Calculated values of mean nearest-neighbour distance and minimum direct gap across crystals of two elements

For 10 crystals of two elements, the mean nearest-neighbour distance and minimum direct gap were calculated with r2SCAN+rVV10 using the unnamed plane-wave code, and the results are collected in the table below. Unlike the other columns, the mean atomic mass requires no calculation, as it is fixed by the formula.

```
crystal  structure  mean nearest-neighbour distance (Å)  minimum direct gap (eV)  mean atomic mass (u)
HC2         P2_1/c                                1.196                      2.6                   8.3
Sn3N4       P6_3/m                                2.026                      0.5                  58.9
CoCl3       P3_212                                2.239                      1.7                  41.3
SiGe      wurtzite                                2.391                      0.8                  50.4
InAs      wurtzite                                2.631                      0.2                  94.9
HfSe2    CdI2 type                                2.669                      1.8                 112.1
MoTe2       P6_3mc                                2.721                      1.1                 117.0
TlF      rock salt                                2.756                      2.2                 111.7
InTe           R3m                                2.813                      0.8                 121.2
GeTe           R3m                                2.814                      0.7                 100.1
```

In this table, the minimum direct gap and the mean nearest-neighbour distance show no clear relationship. At 2.6 eV, the minimum direct gap of HC2 is the largest in the set. At the other end, InAs has a minimum direct gap of 0.2 eV.